For 18 crystals of space group F-43m, the net spin moments per atom were calculated with r2SCAN using GPAW, and the values are given below. Prior to these calculations, all structures were relaxed with PBE. It should be kept in mind that the mean atomic mass is given by the formula alone. No conclusion can be drawn from such calculations as to whether each of these crystals can be made, and some have been described only on paper.

```json
[
  {"crystal": "CoCuRePb", "net moment per atom (μB)": 0.76, "mean atomic mass (u)": 128.97},
  {"crystal": "MnGaPtOs", "net moment per atom (μB)": 1.02, "mean atomic mass (u)": 127.49},
  {"crystal": "FeCoAgPb", "net moment per atom (μB)": 1.24, "mean atomic mass (u)": 107.46},
  {"crystal": "MnGaPtRu", "net moment per atom (μB)": 1.04, "mean atomic mass (u)": 105.20},
  {"crystal": "AlCoAgIr", "net moment per atom (μB)": 0.43, "mean atomic mass (u)": 96.50},
  {"crystal": "V4AlTe8", "net moment per atom (μB)": 0.54, "mean atomic mass (u)": 96.27},
  {"crystal": "MnCoCuPb", "net moment per atom (μB)": 1.40, "mean atomic mass (u)": 96.15},
  {"crystal": "AlCoCuIr", "net moment per atom (μB)": 0.37, "mean atomic mass (u)": 85.42},
  {"crystal": "ZnCr4NiSe8", "net moment per atom (μB)": 0.95, "mean atomic mass (u)": 68.84},
  {"crystal": "V4AlSe8", "net moment per atom (μB)": 0.44, "mean atomic mass (u)": 66.35},
  {"crystal": "AlCoNiRu", "net moment per atom (μB)": 0.70, "mean atomic mass (u)": 61.42},
  {"crystal": "TiAlCoMo", "net moment per atom (μB)": 0.95, "mean atomic mass (u)": 57.43},
  {"crystal": "V4GaS8", "net moment per atom (μB)": 0.39, "mean atomic mass (u)": 40.77},
  {"crystal": "V4AlS8", "net moment per atom (μB)": 0.39, "mean atomic mass (u)": 37.48},
  {"crystal": "Li4CoF7", "net moment per atom (μB)": 0.33, "mean atomic mass (u)": 18.31},
  {"crystal": "Li4NiF7", "net moment per atom (μB)": 0.20, "mean atomic mass (u)": 18.29},
  {"crystal": "Li4FeF7", "net moment per atom (μB)": 0.42, "mean atomic mass (u)": 18.05},
  {"crystal": "Li4MnF7", "net moment per atom (μB)": 0.33, "mean atomic mass (u)": 17.97}
]
```

The smallest net spin moment per atom was calculated for Li4NiF7 and the largest for MnCoCuPb, with values of 0.20 μB and 1.40 μB respectively. Crystals with a higher mean atomic mass tend to have a larger net spin moment per atom as well. One exception is given by CoCuRePb, whose mean atomic mass (128.97 u) is higher than that of MnCoCuPb (96.15 u) while its net spin moment per atom (0.76 μB) is smaller than that of MnCoCuPb (1.40 μB). For the 3 entries that contain lead, the mean net spin moment per atom comes to 1.13 μB. The other entries give a mean of 0.57 μB.